Values of band gaps for crystals of space group R-3m

This table gives calculated band gaps for 8 crystals of space group R-3m. The calculations used PBE+U and were run in GPAW 26.7.0. For the relaxation of the structures, which was done first, PBE was used. Values of the mean atomic mass come from the chemical formula alone and are not outputs of the calculations.

<table>
<tr><th>crystal</th><th>mean atomic mass (u)</th><th>band gap (eV)</th></tr>
<tr><td>MgCuO2</td><td>29.96</td><td>0.00</td></tr>
<tr><td>InCu3O2</td><td>56.24</td><td>0.00</td></tr>
<tr><td>NiO</td><td>37.35</td><td>3.22</td></tr>
<tr><td>Cu3AgO2</td><td>55.08</td><td>0.82</td></tr>
<tr><td>CoO</td><td>37.47</td><td>1.31</td></tr>
<tr><td>Li3NbGa3O8</td><td>30.06</td><td>0.00</td></tr>
<tr><td>ZnCoO2</td><td>39.08</td><td>1.03</td></tr>
<tr><td>AlCuO2</td><td>30.63</td><td>2.09</td></tr>
</table>

No clear relation between the band gap and the mean atomic mass is apparent in this table.